We ran PBE+U calculations in VASP 6.6.1 for 6 point defects in crystals that contain oxygen. The table shows the resulting maximum gap near the Fermi level and maximum atomic spin moment. Geometries were taken from an earlier relaxation with r2SCAN.

```
crystal,crystal structure,defect,max. gap near the Fermi level (eV),max. spin moment of an atom (μB)
Mg3Zn2CdO6,P31m,"Cu-doped, cell of 36 atoms",0.736,0.579
KCrO2,C2/m,"H interstitial, cell of 33 atoms",1.715,3.660
MgTiO3,C2/m,"Ti vacancy, cell of 29 atoms",1.905,0.947
ZrTi3O8,Pm,"Ti interstitial, cell of 25 atoms",2.150,0.939
TiO2,P6_422,16.7% F,2.803,0.504
YAlO3,R32,"Zn-doped, cell of 40 atoms",4.106,0.091
```

Across the table, the maximum gap near the Fermi level ranges from 0.736 eV for Cu-doped Mg3Zn2CdO6 to 4.106 eV for Zn-doped YAlO3. The maximum gap near the Fermi level and the maximum atomic spin moment mostly run against each other: a larger maximum gap near the Fermi level usually means a smaller maximum atomic spin moment. Not all crystals follow this. The Ti vacancy in MgTiO3 has a larger maximum gap near the Fermi level than Cu-doped Mg3Zn2CdO6, 1.905 eV against 0.736 eV. Its maximum atomic spin moment, 0.947 μB, is still larger than the 0.579 μB of Cu-doped Mg3Zn2CdO6.